For 7 point defects in crystals that contain tin, the maximum shift of a host atom, outward shift of the neighbours and defect formation energy were computed at the MACE-MPA-0 level with MACE. The results are collected in the table.

| crystal | crystal structure | defect | max. shift of a host atom (Å) | mean outward shift of neighbours (Å) | defect formation energy (eV) |
|---|---|---|---|---|---|
| Cd6SnO8 | Fm-3m | O vacancy (5-fold site), cell of 29 atoms | 0.059 | 0.05 | 3.64 |
| SnTe | rock salt | Sn-on-Te antisite, cell of 32 atoms | 0.083 | -0.08 | 0.55 |
| Ir3SnO8 | P2/m | Sn-on-Ir antisite (site 2 of 2), cell of 24 atoms | 0.116 | 0.06 | -2.28 |
| GeSnO4 | Cmmm | Sn vacancy, cell of 23 atoms | 0.161 | 0.04 | 10.28 |
| SiSn3O8 | R-3 | O vacancy (next to 3 Sn), cell of 23 atoms | 0.362 | -0.04 | 3.24 |
| Si14SnC | P-42m | Si vacancy (site 3 of 5), cell of 31 atoms | 0.391 | -0.28 | 2.25 |
| SiSn | R3m | Sn vacancy (site 2 of 5), cell of 29 atoms | 2.553 | -0.79 | 1.50 |

The defect formation energy ranges from -2.28 eV for the Sn-on-Ir antisite in Ir3SnO8 to 10.28 eV for the Sn vacancy in GeSnO4. For these crystals, the defect formation energy cannot be judged from the outward shift of the neighbours, as no clear trend is seen. Defect energies are given for neutral defects, with atoms exchanged with the pure elements.